## Computed maximum atomic spin moments of crystals that contain chromium

Using VASP with SCAN, we calculated the maximum atomic spin moments of 7 crystals that contain chromium, and the results are collected in the table. Structures used here were relaxed beforehand with PBE. Unlike the other columns, the mean atomic mass comes directly from the formula, not from calculation.

```
crystal,structure,mean atomic mass (u),max. spin moment of an atom (μB)
Cr2PI,Pmn2_1,65.5,3.53
Zr2HfCrN4,R3m,58.6,2.33
Cr2TeSe,P-3m1,77.6,3.95
TiCr3N4,Pm-3m,32.5,2.67
Ca2TiCrO6,P4/mmm,27.6,1.95
Cr2O3,R-3c,30.4,2.72
CsCrP2Te7,C2,103.6,3.09
```

Values of maximum atomic spin moment range from 1.95 μB for Ca2TiCrO6 up to 3.95 μB for Cr2TeSe. In general, a higher mean atomic mass goes with a larger maximum atomic spin moment in this table. Zr2HfCrN4 and Cr2O3 run against this tendency: Zr2HfCrN4 has the higher mean atomic mass of the two (58.6 u against 30.4 u), yet its maximum atomic spin moment is smaller (2.33 μB against 2.72 μB).